The 8 crystals of four elements in this table are compared by reflectance at 589 nm, refractive index at 193 nm, extinction coefficient at 589 nm and extinction coefficient at 193 nm. The calculations used SCAN+rVV10 and were run in VASP 6.6.1. The structures were not relaxed with the method used here but were obtained earlier with r2SCAN.

```
crystal,reflectance at 589 nm (%),refractive index at 193 nm,extinction coefficient at 589 nm,extinction coefficient at 193 nm
GaCd2AgO4 (I-42m),13.64,1.925,0.44,0.60
GaCd2AgO4 (Ama2),12.24,1.864,0.40,0.66
CuTeCN (P6_3mc),19.71,1.962,0.23,1.11
CaAg2SiS4 (I222),22.06,2.220,0.03,1.67
CaAu2SiS4 (I222),22.65,2.155,0.02,1.60
CuSeCN (P6_3mc),17.81,1.764,0.01,0.73
CuCNO (P6_3mc),13.54,1.782,0.00,0.98
CuCSN (P6_3mc),17.52,1.617,0.00,0.72
```

The reflectance at 589 nm is highest for CaAu2SiS4 (22.65 %) and lowest for GaCd2AgO4 (Ama2) (12.24 %). In most of the table, where the extinction coefficient at 193 nm is higher, the reflectance at 589 nm is higher as well.

Compare CuCNO (extinction coefficient at 193 nm 0.98, reflectance at 589 nm 13.54 %) with CuCSN (extinction coefficient at 193 nm 0.72, reflectance at 589 nm 17.52 %). The extinction coefficient at 193 nm is higher for CuCNO, but the reflectance at 589 nm is lower, contrary to the tendency. The mean reflectance at 589 nm is 13.14 % for the 3 crystals that contain oxygen and 19.95 % for all others.